In this table you will find 10 crystals of space group C2/m. I computed their shear modulus, volume per atom, Poisson's ratio and Debye temperature with MACE-MPA-0, running MACE 0.3.16.

| crystal | shear modulus (GPa) | volume per atom (Å³) | Poisson's ratio | elastic Debye temperature (K) |
|---|---|---|---|---|
| Ti2NbN3 | 137.2 | 10.0 | 0.28 | 714 |
| HfNbAl4C6 | 72.8 | 10.8 | 0.31 | 535 |
| Ta2Nb3C5 | 195.1 | 11.3 | 0.27 | 643 |
| Hf5TiN6 | 133.8 | 11.4 | 0.29 | 484 |
| Pd2RhIr | 104.8 | 14.7 | 0.31 | 367 |
| LaNbPb2O6 | 38.1 | 15.9 | 0.33 | 294 |
| Ti2NiS4 | 51.1 | 16.2 | 0.27 | 460 |
| Li5TaSe5 | 16.1 | 21.3 | 0.29 | 231 |
| Sr6Si2SO | 15.6 | 29.5 | 0.31 | 226 |
| SrCa2Te3 | 22.5 | 34.5 | 0.23 | 229 |

Where the Debye temperature is higher, the volume per atom is mostly smaller. Not every pair fits. For Ta2Nb3C5 and HfNbAl4C6 the Debye temperature is 643 K and 535 K, the volume per atom 11.3 Å³ and 10.8 Å³, so Ta2Nb3C5 has the larger volume per atom in spite of its higher Debye temperature.

Keep in mind that some of these crystals exist only on paper, and calculations like these do not show which of them can be made.